This table collects defect formation energy, gap between filled and empty levels and maximum shift of a host atom for 11 point defects in crystals that contain zirconium, each calculated with r2SCAN in VASP 6.6.1.

```json
[
  {"crystal": "Zr2HfS6", "crystal structure": "P-3m1", "defect": "S vacancy (next to 3 S and 4 Zr), cell of 35 atoms", "defect formation energy (eV)": -0.264, "gap between filled and empty levels (eV)": 0.00, "max. shift of a host atom (Å)": 0.67},
  {"crystal": "Zr3TiO8", "crystal structure": "I-42m", "defect": "Zr vacancy (8-fold site), cell of 23 atoms", "defect formation energy (eV)": 17.512, "gap between filled and empty levels (eV)": 0.02, "max. shift of a host atom (Å)": 0.47},
  {"crystal": "ZrSiO4", "crystal structure": "I4_1/a", "defect": "Si-on-Zr antisite, cell of 24 atoms", "defect formation energy (eV)": 6.826, "gap between filled and empty levels (eV)": 3.85, "max. shift of a host atom (Å)": 0.37},
  {"crystal": "Zr3SiO8", "crystal structure": "Cmmm", "defect": "O vacancy (next to 3 Zr), cell of 23 atoms", "defect formation energy (eV)": 6.734, "gap between filled and empty levels (eV)": 0.58, "max. shift of a host atom (Å)": 0.28},
  {"crystal": "ZrHfSn2O8", "crystal structure": "Pm", "defect": "O vacancy (next to 2 Sn and 1 Zr), cell of 23 atoms", "defect formation energy (eV)": 4.182, "gap between filled and empty levels (eV)": 1.76, "max. shift of a host atom (Å)": 0.28},
  {"crystal": "ZrSe2", "crystal structure": "P2_1/c", "defect": "Se vacancy (4-fold site), cell of 23 atoms", "defect formation energy (eV)": 1.141, "gap between filled and empty levels (eV)": 0.05, "max. shift of a host atom (Å)": 0.22},
  {"crystal": "Zr2HfTiO8", "crystal structure": "I-42m", "defect": "O vacancy (3-fold site), cell of 23 atoms", "defect formation energy (eV)": 6.179, "gap between filled and empty levels (eV)": 0.70, "max. shift of a host atom (Å)": 0.21},
  {"crystal": "ZrHfGe2O8", "crystal structure": "I-4", "defect": "Li interstitial, cell of 25 atoms", "defect formation energy (eV)": 1.639, "gap between filled and empty levels (eV)": 0.00, "max. shift of a host atom (Å)": 0.18},
  {"crystal": "Zr3GeO8", "crystal structure": "I-42m", "defect": "Ge-on-Zr antisite (8-fold site), cell of 24 atoms", "defect formation energy (eV)": 8.932, "gap between filled and empty levels (eV)": 2.61, "max. shift of a host atom (Å)": 0.16},
  {"crystal": "SrZrTeO6", "crystal structure": "P312", "defect": "Li interstitial, cell of 28 atoms", "defect formation energy (eV)": -1.300, "gap between filled and empty levels (eV)": 0.00, "max. shift of a host atom (Å)": 0.10},
  {"crystal": "ZrPdSn", "crystal structure": "half-Heusler", "defect": "Sn vacancy, cell of 23 atoms", "defect formation energy (eV)": 4.401, "gap between filled and empty levels (eV)": 0.00, "max. shift of a host atom (Å)": 0.03}
]
```

Of all entries, the S vacancy in Zr2HfS6 has the largest maximum shift of a host atom (0.67 Å) and the Sn vacancy in ZrPdSn the smallest (0.03 Å). No clear trend links gap between filled and empty levels to maximum shift of a host atom in this set. All defects are neutral. Their energies refer to atoms exchanged with the pure elements.